**Calculated defect formation energy, maximum atomic spin moment and maximum gap near the Fermi level for point defects in crystals that contain nitrogen**

The table below lists the defect formation energy, maximum atomic spin moment and maximum gap near the Fermi level of 7 point defects in crystals that contain nitrogen, all calculated with PBEsol in GPAW.

```
crystal	crystal structure	defect	defect formation energy (eV)	max. spin moment of an atom (μB)	max. gap near the Fermi level (eV)
AlN	wurtzite	Al vacancy, −0.5% biaxial strain in the (0001) plane, cell of 35 atoms	6.75	0.219	3.305
Si2GeN4	Cc	Si vacancy (site 2 of 2), cell of 27 atoms	10.42	0.244	2.373
Si3N4	P31c	Si-on-N antisite (site 4 of 4), cell of 28 atoms	4.76	0.247	2.181
Si2CN4	Aea2	N-on-C antisite, cell of 28 atoms	2.54	0.155	1.238
Al2B3N5	Cm	N vacancy (site 5 of 5), cell of 29 atoms	6.23	0.053	1.125
ScAl5N6	Cm	N vacancy (site 2 of 6), cell of 35 atoms	4.30	0.145	1.110
MgGeN2	R3m	N interstitial, cell of 29 atoms	2.88	0.143	0.342
```

There is a rough trend. A larger maximum gap near the Fermi level usually comes with a larger maximum atomic spin moment. The Al vacancy in AlN and the Si-on-N antisite in Si3N4 go against this. The Al vacancy in AlN has the larger maximum gap near the Fermi level of the two (3.305 eV against 2.181 eV), yet its maximum atomic spin moment is smaller: 0.219 μB against 0.247 μB. Of all the crystals here, the N interstitial in MgGeN2 has the smallest maximum gap near the Fermi level, 0.342 eV, and the Al vacancy in AlN the largest, 3.305 eV. The N vacancy in Al2B3N5 and the N vacancy in ScAl5N6 are close in maximum gap near the Fermi level, 1.125 eV against 1.110 eV. In maximum atomic spin moment they sit well apart, 0.053 μB against 0.145 μB. The defects are neutral, and their energies refer to atoms exchanged with the pure elements.